Computed electron affinity and band gap, sheets that contain selenium

Below are calculated values of electron affinity and band gap for 8 sheets that contain selenium. All calculations used PBEsol+D3(BJ) in PySCF. The geometries used here come from an earlier relaxation with PBE+D3(BJ).

| crystal | form | electron affinity (eV) | band gap (eV) |
|---|---|---|---|
| Al2SeS | 2 layers | 4.2 | 1.601 |
| InSe | single layer | 4.4 | 1.560 |
| GaSe | turned 180°, Se over Se | 4.0 | 1.536 |
| In2SeS | 2 layers | 4.7 | 1.107 |
| SnSeS | single layer | 5.3 | 0.874 |
| Bi2Se3 | single layer | 5.1 | 0.866 |
| BiSb3Te4Se2 | single layer | 4.4 | 0.681 |
| GeSnSe2S2 | single layer | 5.6 | 0.221 |

The extremes of band gap are 1.601 eV for Al2SeS and 0.221 eV for GeSnSe2S2. Sorting by band gap shows a tendency: a larger band gap is usually paired with a smaller electron affinity. Compare SnSeS and BiSb3Te4Se2. The band gap is 0.874 eV for SnSeS and 0.681 eV for BiSb3Te4Se2, and the electron affinity is 5.3 eV for SnSeS and 4.4 eV for BiSb3Te4Se2. The crystal with the larger band gap thus has the larger electron affinity, against the tendency.